The table below covers 11 crystals of two elements. The volume per atom and density in it were calculated with PBEsol+D3(BJ), using the unnamed code. The mean atomic mass isn't something we calculated. It follows directly from the formula.

| crystal | structure | mean atomic mass (u) | volume per atom (Å³) | density (g/cm³) |
|---|---|---|---|---|
| SiO2 | P3_221 | 20.03 | 12.3 | 2.70 |
| Si3N4 | P-43m | 20.04 | 9.7 | 3.42 |
| LiCl | rock salt | 21.20 | 15.4 | 2.29 |
| ScS | rock salt | 38.51 | 16.4 | 3.89 |
| Al2Cu | I4/mmm | 39.17 | 15.1 | 4.30 |
| ZrSi2 | Cmcm | 49.13 | 15.7 | 5.19 |
| ZrC | rock salt | 51.62 | 12.4 | 6.88 |
| Ta2O5 | P2/m | 63.13 | 13.7 | 7.67 |
| HfS2 | CdI2 type | 80.87 | 20.3 | 6.63 |
| InSb3 | Fm-3m | 120.03 | 24.6 | 8.12 |
| LaTe | rock salt | 133.25 | 31.4 | 7.05 |

Among these crystals, LaTe has the largest volume per atom, 31.4 Å³, while Si3N4 has the smallest, 9.7 Å³. Now compare volume per atom with mean atomic mass: crystals with a larger volume per atom mostly have a higher mean atomic mass too. If you compare ScS with Ta2O5, it goes against the trend. ScS has the larger volume per atom (16.4 Å³ against 13.7 Å³), and still its mean atomic mass (38.51 u) is lower than that of Ta2O5 (63.13 u). Take the 3 crystals that contain silicon. Their mean volume per atom is 12.6 Å³. For the remaining crystals it's 18.7 Å³.